## Calculated density of states near the Fermi level and lattice parameter a of crystals of space group P-6m2 that contain carbon

The table below gives the density of states near the Fermi level and lattice parameter a of 6 crystals of space group P-6m2 that contain carbon, as calculated with WC in GPAW.

```
crystal   DOS within 0.2 eV of the Fermi level (states/eV per atom)  a (Å)
HfWC2                                                           0.3   3.70
TaWMo2C4                                                        0.3   3.60
TaNbC2                                                          0.8   3.03
Ta2NbCN2                                                        0.4   2.96
TiTa2CN2                                                        0.7   2.95
Ta2WCN2                                                         0.3   2.93
```

The values of lattice parameter a lie between 2.93 Å, found for Ta2WCN2, and 3.70 Å, found for HfWC2. The values of the density of states near the Fermi level and those of the lattice parameter a vary independently of one another, as far as this table shows. Taking separately the 3 crystals that contain nitrogen, one obtains a mean lattice parameter a of 2.95 Å. The remaining crystals give 3.44 Å.